For 9 point defects in crystals that contain germanium I computed the outward shift of the neighbours, defect formation energy and maximum shift of a host atom using PET-OMat-S as implemented in UPET 0.3.1. The values are collected below.

```
crystal   crystal structure                                                                  defect  mean outward shift of neighbours (Å)  defect formation energy (eV)  max. shift of a host atom (Å)
Si5GeSn2                R3m                              Sn vacancy (site 3 of 4), cell of 47 atoms                                  -0.5                           2.4                          0.677
Si3Ge                  P3m1  Ge vacancy, −1.5% biaxial strain in the (0001) plane, cell of 35 atoms                                  -0.4                           3.2                          0.500
Si2Ge                    Pm                              Si vacancy (site 1 of 8), cell of 23 atoms                                  -0.1                           3.3                          0.469
Si3Ge7                  R3m                              Ge vacancy (site 5 of 7), cell of 39 atoms                                  -0.2                           2.2                          0.447
Ge4Sn                  C2/m                       Sn-on-Ge antisite (site 2 of 4), cell of 30 atoms                                   0.1                           0.0                          0.141
ScAuGe               P6_3mc                                     Au-on-Sc antisite, cell of 36 atoms                                   0.0                           2.8                          0.140
Si8GeC3                P3m1                       Ge-on-Si antisite (site 5 of 8), cell of 36 atoms                                   0.1                           0.4                          0.089
WGe2                 I4/mmm                                      W-on-Ge antisite, cell of 27 atoms                                   0.0                           1.9                          0.057
Si6Ge                   R3m                       Si-on-Ge antisite (site 2 of 2), cell of 42 atoms                                   0.0                           0.0                          0.040
```

Where the defect formation energy is higher, the maximum shift of a host atom tends to be larger too, with some exceptions. An exception I find is the W-on-Ge antisite in WGe2, whose defect formation energy (1.9 eV) is higher than that of the Sn-on-Ge antisite in Ge4Sn (0.0 eV) while its maximum shift of a host atom (0.057 Å) is smaller than that of the Sn-on-Ge antisite in Ge4Sn (0.141 Å). I see the same kind of exception for the Si vacancy in Si2Ge and the Sn vacancy in Si5GeSn2. With 3.3 eV, the Si vacancy in Si2Ge has a higher defect formation energy than the Sn vacancy in Si5GeSn2 with 2.4 eV, but its maximum shift of a host atom of 0.469 Å is smaller than the 0.677 Å of the Sn vacancy in Si5GeSn2. The defects are neutral, and their energies are for atoms exchanged with the pure elements.